The table holds calculated heat capacity at 300 K, isotopically pure lattice thermal conductivity at 300 K, elastic constant C44 and band gap. It covers 8 crystals of space group P-4m2 that contain phosphorus. The method is PBEsol, and the program is VASP.

| crystal | isobaric heat capacity at 300 K (J/(K·mol of atoms)) | lattice thermal conductivity at 300 K, single isotopes (W/(m K)) | C44 (GPa) | band gap (eV) |
|---|---|---|---|---|
| In2SbP | 23.60 | 11.74 | 30.8 | 0.00 |
| Al3InP4 | 21.21 | 27.93 | 54.2 | 1.43 |
| AlGa2InP4 | 21.82 | 32.22 | 57.3 | 1.34 |
| In4AsP3 | 22.98 | 32.74 | 41.0 | 0.30 |
| Ga2AsP | 22.65 | 38.88 | 60.6 | 1.05 |
| Ga4AsP3 | 22.28 | 42.46 | 64.0 | 1.30 |
| Al4AsP3 | 21.05 | 42.66 | 57.4 | 1.26 |
| Ga3InP4 | 22.13 | 45.46 | 58.7 | 1.29 |

Where the band gap is larger, the heat capacity at 300 K is usually lower. AlGa2InP4 and Al4AsP3 run against this tendency. The band gap of AlGa2InP4 is larger, at 1.34 eV against 1.26 eV. Yet its heat capacity at 300 K is higher, at 21.82 J/(K·mol of atoms) against 21.05 J/(K·mol of atoms).